Here are 14 tin vacancies with their density of states near the Fermi level, outward shift of the neighbours and maximum shift of a host atom, all calculated with PBEsol in the unnamed plane-wave code.

```
crystal	crystal structure	defect	DOS within 0.4 eV of the Fermi level (states/eV per atom)	mean outward shift of neighbours (Å)	max. shift of a host atom (Å)
SiGe6Sn	P3m1	Sn vacancy, cell of 31 atoms	0.23	-0.5	0.64
Si2Ge3Sn	P3m1	Sn vacancy, cell of 23 atoms	0.26	-0.4	0.62
Si5GeSnPb	Cm	Sn vacancy, cell of 31 atoms	0.27	-0.5	1.43
Cu5AgSn2	Pmm2	Sn vacancy (site 1 of 2), cell of 31 atoms	0.28	-0.1	0.27
Cu6GeSn	Pmm2	Sn vacancy, cell of 31 atoms	0.29	-0.1	0.16
NaSn2	C2/m	Sn vacancy (site 5 of 5), cell of 23 atoms	0.29	-0.2	1.02
GeSn	zinc blende	Sn vacancy, cell of 31 atoms	0.30	-0.6	0.60
AgSnBi	R-3m	Sn vacancy, cell of 23 atoms	0.32	-0.1	0.51
InSnPBr	R3m	Sn vacancy, cell of 27 atoms	0.35	0.2	0.23
CuAu5Sn6	P-3m1	Sn vacancy (site 3 of 3), cell of 35 atoms	0.36	0.0	0.08
Pt2Sn3	P6_3/mmc	Sn vacancy (6-fold site), cell of 29 atoms	0.38	0.1	0.21
ScAgSn	P-62m	Sn vacancy (next to 6 Ag and 3 Sc), cell of 26 atoms	0.41	-0.3	0.52
InNi3Sn2	P6/mmm	Sn vacancy, cell of 35 atoms	0.47	0.0	0.26
EuSn3	Cu3Au type	Sn vacancy (site 2 of 2), cell of 31 atoms	1.21	0.0	0.07
```

Crystals with a higher density of states near the Fermi level mostly have a smaller maximum shift of a host atom, though not without exception. The Sn vacancy in ScAgSn and the Sn vacancy in Cu6GeSn go against this: the Sn vacancy in ScAgSn has the higher density of states near the Fermi level (0.41 states/eV per atom against 0.29 states/eV per atom), yet its maximum shift of a host atom is larger, 0.52 Å against 0.16 Å.